Calculations with PBE in VASP gave the band gap and ionisation energy of 11 films with (100) faces, which are listed in the table. Before these calculations, the structures were relaxed with LDA.

| crystal | crystal structure | film | band gap (eV) | ionisation energy (eV) |
|---|---|---|---|---|
| Ga2S3(100) | Imm2 | 12.6 Å | 2.0 | 5.98 |
| Li2LuCl5(100) | I4/m | 4.0 Å | 2.0 | 6.70 |
| Ga2O3(100) | – | 12 Å, Ga at the surface | 2.5 | 6.95 |
| BaZrGe2(100) | Pmn2_1 | 3.9 Å | 0.2 | 2.71 |
| Ge(100) | I4/mmm | 10.3 Å, H-capped | 0.7 | 4.47 |
| Cs2TiIBrCl4(100) | I4mm | 11.1 Å | 1.4 | 6.10 |
| RbGaF4(100) | – | 7 Å, F at the surface | 5.5 | 8.54 |
| ZnO(100) | P4_2/mnm | 8.3 Å | 1.2 | 5.43 |
| ZnHg4Te5(100) | Imm2 | 6.7 Å | 1.0 | 4.83 |
| RbGaClF3(100) | – | 7 Å, Cl at the surface | 5.2 | 8.01 |
| Ga3AsP2(100) | I-4m2 | 5.8 Å | 0.2 | 5.14 |

A larger band gap tended to go with a higher ionisation energy. An exception appeared between Ge(100) and Ga3AsP2(100). The band gap was 0.7 eV for Ge(100) and 0.2 eV for Ga3AsP2(100), but the ionisation energy was 4.47 eV and 5.14 eV, so the ionisation energy of Ge(100) was lower. For the 5 entries that contain gallium, the mean ionisation energy came to 6.92 eV. For the others it came to 5.04 eV.